Computed mean nearest-neighbour distance and surface energy of films with (001) faces

Listed here are 19 films with (001) faces with their mean nearest-neighbour distance and surface energy. These are calculated values, obtained with PBE in SIESTA, not measurements.

```
crystal       crystal structure    film  mean nearest-neighbour distance (Å)  surface energy (J/m²)
CrF2(001)                P2_1/c   9.4 Å                                1.976                    0.9
VNi2(001)                  Immm  15.0 Å                                2.507                    2.9
SnSiO4(001)             P-42_1m  11.9 Å                                1.877                    2.3
TiAl2(001)             I4_1/amd   6.0 Å                                2.751                    1.7
ScAlO3(001)                C2/m  11.5 Å                                1.831                    1.6
PdF2(001)                rutile   3.5 Å                                1.953                    0.5
Cu(001)                     fcc   8.9 Å                                2.540                    1.8
IrO2(001)                rutile   4.7 Å                                1.915                    2.6
Mo(001)                     bcc  11.1 Å                                2.681                    3.4
VPt2(001)                  Immm  16.9 Å                                2.699                    2.4
TiO2(001)              P4_2/mnm   7.4 Å                                1.881                    1.7
MgZn2O3(001)               Immm  18.0 Å                                2.115                    1.8
RuSi(001)                 P2_13   9.4 Å                                2.427                    2.2
TiB(001)                   Pnma  11.3 Å                                2.048                    3.3
Ni2Cu3(001)                C2/m  12.0 Å                                2.463                    2.7
ZrO2(001)              I4_1/amd  16.2 Å                                2.087                    1.2
AuPt3(001)                 C2/c   9.1 Å                                2.764                    1.5
NbC(001)              rock salt  11.2 Å                                2.188                    1.5
CsCl(001)             rock salt   3.5 Å                                3.533                    0.1
```

Knowing the surface energy of a crystal here tells one little about its mean nearest-neighbour distance. Of the crystals listed, Mo(001) has the highest surface energy, at 3.4 J/m², and CsCl(001) has the lowest surface energy, at 0.1 J/m².